**Data on crystals that contain zirconium: longitudinal speed of sound, mean nearest-neighbour distance and Poisson's ratio**

Calculations with PBEsol in CP2K 2026.2 gave the longitudinal speed of sound, mean nearest-neighbour distance and Poisson's ratio listed here for 7 crystals that contain zirconium.

| crystal | structure | longitudinal speed of sound (km/s) | mean nearest-neighbour distance (Å) | Poisson's ratio |
|---|---|---|---|---|
| ZrNbPb2O6 | Fm-3m | 5.510 | 2.2055 | 0.36 |
| ZrCd2 | cubic Laves | 4.361 | 2.9708 | 0.30 |
| ZrHfSe2O2 | Pmm2 | 5.140 | 2.2191 | 0.27 |
| ZrCu2Ag | Heusler | 4.695 | 2.7061 | 0.37 |
| ZrAg | P4/mmm | 4.337 | 2.9743 | 0.36 |
| Ba2ZrNbO6 | Fm-3m | 6.817 | 2.2258 | 0.27 |
| ZrO2 | P4_2/nmc | 6.780 | 2.0878 | 0.31 |

Where the longitudinal speed of sound is higher, the mean nearest-neighbour distance is mostly smaller. Ba2ZrNbO6 and ZrNbPb2O6 go against this tendency. The longitudinal speed of sound of Ba2ZrNbO6 is higher (6.817 km/s against 5.510 km/s), yet its mean nearest-neighbour distance is larger: 2.2258 Å against 2.2055 Å. The mean nearest-neighbour distance is largest for ZrAg (2.9743 Å) and smallest for ZrO2 (2.0878 Å).